Here we have 17 single layers. Their mean nearest-neighbour distance and energy above the bulk were computed with PET-OMat-S+D3(BJ), using UPET 0.3.1.

```
crystal,mean nearest-neighbour distance (Å),energy above the bulk (J/m²)
MgBr2,2.678,0.20
ZnCl2,2.475,0.21
NiBrCl,2.442,0.28
Ga5InSe6,2.484,0.30
Ga4Se3S,2.426,0.30
Ga3TlGe4Te4,2.551,0.32
Sn4Se3S5,2.619,0.33
Bi2Se3,2.902,0.36
Bi2Sb4Te9,3.026,0.39
Bi2Sb4Te7Se2,2.996,0.39
HfSeS,2.585,0.40
Bi2Te2Se,3.052,0.40
Zr2HfSe6,2.676,0.44
WMo3S8,2.401,0.49
ScTaS6,2.290,0.52
W2TeSe3,2.570,0.56
PtS2,2.389,0.60
```

The mean nearest-neighbour distance and the energy above the bulk appear to vary independently across this table. Ga4Se3S and WMo3S8 have nearly the same mean nearest-neighbour distance (2.426 Å and 2.401 Å), but clearly different energies above the bulk: 0.30 J/m² against 0.49 J/m². The highest energy above the bulk in the table belongs to PtS2 (0.60 J/m²), the lowest to MgBr2 (0.20 J/m²).